Calculated layer spacing, minimum direct gap and mean nearest-neighbour distance for sheets that contain zirconium

The table lists layer spacing, minimum direct gap and mean nearest-neighbour distance for 6 sheets that contain zirconium. All values were calculated with r2SCAN+rVV10 in VASP.

| crystal | form | layer spacing (Å) | minimum direct gap (eV) | mean nearest-neighbour distance (Å) |
|---|---|---|---|---|
| ZrNCl | 2 layers | 9.22 | 2.45 | 2.338 |
| ZrIN | 2 layers | 10.56 | 2.16 | 2.456 |
| ZrS2 | 3 layers | 5.88 | 1.98 | 2.566 |
| ZrSeS | turned 180°, S over Zr | 6.13 | 1.48 | 2.608 |
| Zr2HfSnSe8 | 2 layers | 6.28 | 1.06 | 2.671 |
| ZrI2 | 2 layers | 7.55 | 0.53 | 2.938 |

The minimum direct gap is largest for ZrNCl (2.45 eV) and smallest for ZrI2 (0.53 eV). Sorting the table by minimum direct gap in rising order sorts it by mean nearest-neighbour distance in falling order. No crystal is out of place.